In the table, 15 crystals of space group P-3m1 that contain oxygen appear with their effective hole mass, density and band gap. Each value was calculated with r2SCAN in VASP.

| crystal | hole mass (mₑ) | density (g/cm³) | band gap (eV) |
|---|---|---|---|
| YAl2BiO6 | 1.52 | 6.1 | 2.343 |
| LaSc2AlO6 | 1.28 | 4.4 | 3.547 |
| AlAu2BiO4 | 0.46 | 10.3 | 0.543 |
| Ti3SnPb2O9 | 0.45 | 7.5 | 1.653 |
| GaAu2BiO4 | 0.51 | 10.4 | 0.609 |
| AlBiO3 | 1.37 | 7.6 | 1.905 |
| Y2O3 | 0.94 | 5.5 | 4.686 |
| Hf2SnO6 | 0.97 | 9.8 | 3.263 |
| GdInO3 | 0.81 | 8.0 | 1.852 |
| Mg4ZnCdO6 | 1.33 | 5.1 | 2.812 |
| Ce2HfO6 | 1.89 | 8.2 | 1.870 |
| Hf2GeO6 | 1.00 | 9.6 | 2.782 |
| La2ScAl3O9 | 0.80 | 5.8 | 2.466 |
| Zr3SnPb2O9 | 0.53 | 7.3 | 2.629 |
| InAu2BiO4 | 1.59 | 9.8 | 0.641 |

The largest band gap in the table belonged to Y2O3, at 4.686 eV, while AlAu2BiO4 had the smallest band gap, at 0.543 eV. When the crystals were compared by band gap and by density, a larger band gap was mostly matched by a lower density. Comparing Hf2SnO6 with Ti3SnPb2O9 gave a counterexample. The band gap of Hf2SnO6, 3.263 eV, was larger than that of Ti3SnPb2O9, 1.653 eV, whereas its density, 9.8 g/cm³, was higher than the 7.5 g/cm³ found for Ti3SnPb2O9. Another departure appeared when Hf2GeO6 was compared with YAl2BiO6. Although Hf2GeO6 had a larger band gap (2.782 eV versus 2.343 eV), the density we obtained for it, 9.6 g/cm³, was higher than that of YAl2BiO6, which was 6.1 g/cm³. With only one element exchanged for its heavier group partner at each step, the band gap went up every time: AlAu2BiO4 0.543 eV, GaAu2BiO4 0.609 eV, InAu2BiO4 0.641 eV.